The values in the table are computed ones: the maximum atomic spin moment and gap between filled and empty levels of 10 point defects in crystals that contain bismuth, from PBE runs in CP2K. Before these calculations, the structures had already been relaxed with PBEsol.

```
crystal	crystal structure	defect	max. spin moment of an atom (μB)	gap between filled and empty levels (eV)
LaFeBi2O6	R3	Fe-on-Bi antisite (site 1 of 2), cell of 30 atoms	4.14	0.74
Li2BiAsO6	R3	Sn-doped, cell of 40 atoms	0.10	0.00
Bi2SO2	I4/mmm	N-doped, cell of 25 atoms	0.22	0.00
ScAlBi2O6	R-3	Pb-doped, cell of 40 atoms	0.26	0.09
BiFeO3	R3c	Mn-doped, cell of 30 atoms	3.89	0.14
BiBrO	–	Sn-doped, sheet, cell of 24 atoms	0.53	0.41
AlFeBi2O6	R3	Sc-doped, cell of 40 atoms	4.14	1.13
GeBi2Te4	–	Cd-doped, sheet, cell of 28 atoms	0.11	0.00
Ag2BiO3	Pc	Bi vacancy (site 2 of 2), cell of 23 atoms	0.18	0.00
Ru2BiAsO6	R3	Ni-doped, cell of 30 atoms	0.00	0.00
```

Of the crystals in the table, 3 contain iron. Their mean gap between filled and empty levels is 0.67 eV, while the others have a mean of 0.07 eV. Most crystals with a larger maximum atomic spin moment also show a larger gap between filled and empty levels, but this holds as a tendency rather than a rule. Compare Mn-doped BiFeO3 with Sn-doped BiBrO. Although Mn-doped BiFeO3 has a larger maximum atomic spin moment (3.89 μB versus 0.53 μB), its gap between filled and empty levels is smaller (0.14 eV versus 0.41 eV).